**Formation energy and volume per atom of crystals of space group R-3c: calculated values**

Calculations with MACE-MPA-0 in MACE provided the formation energy and volume per atom of the 6 crystals of space group R-3c collected in the following table.

```
crystal  formation energy (eV/atom)  volume per atom (Å³)
Sc2O3                       −3.6677                  12.0
PrTiO3                      −3.2854                  12.4
LiTaO3                      −2.8636                  11.0
InBO3                       −2.2112                  10.9
ZnGeO3                      −1.5108                  11.6
Zr3S                        −0.7436                  21.6
```

The formation energy does not follow the volume per atom in any recognizable way across the crystals listed. The formation energy ranges from −3.6677 eV/atom for Sc2O3 to −0.7436 eV/atom for Zr3S.